# A table of computed Fermi velocity, net spin moment per atom and formation energy for crystals that contain thallium

Using PBE in VASP, we computed the Fermi velocity, net spin moment per atom and formation energy of 6 crystals that contain thallium. The table summarizes these results. The calculations do not produce the mean atomic mass. We obtain it from the formula of each crystal.

| crystal | structure | mean Fermi velocity (×10⁵ m/s) | net moment per atom (μB) | formation energy (eV/atom) | mean atomic mass (u) |
|---|---|---|---|---|---|
| MnTlNi2 | Heusler | 4.5 | 1.07 | 0.153 | 94.18 |
| LiTlRu2 | I4/mmm | 3.9 | 0.52 | 0.447 | 103.36 |
| PrTl3 | Cu3Au type | 2.7 | 0.65 | -0.338 | 188.51 |
| Cr2TlCo | Heusler | 1.9 | 1.89 | 0.701 | 91.83 |
| Nd3Tl | Cu3Au type | 1.0 | 2.93 | -0.248 | 159.28 |
| DyTlTeSe | R3m | 0.7 | 1.21 | -1.177 | 143.36 |

We observe an inverse trend between the Fermi velocity and the net spin moment per atom. Exceptions may occur. An exception appears for MnTlNi2 and LiTlRu2. Their Fermi velocities are 4.5 ×10⁵ m/s and 3.9 ×10⁵ m/s, so the Fermi velocity of MnTlNi2 is higher. Their net spin moments per atom are 1.07 μB and 0.52 μB, so the net spin moment per atom of MnTlNi2 is larger. The net spin moment per atom spans from 0.52 μB for LiTlRu2 to 2.93 μB for Nd3Tl.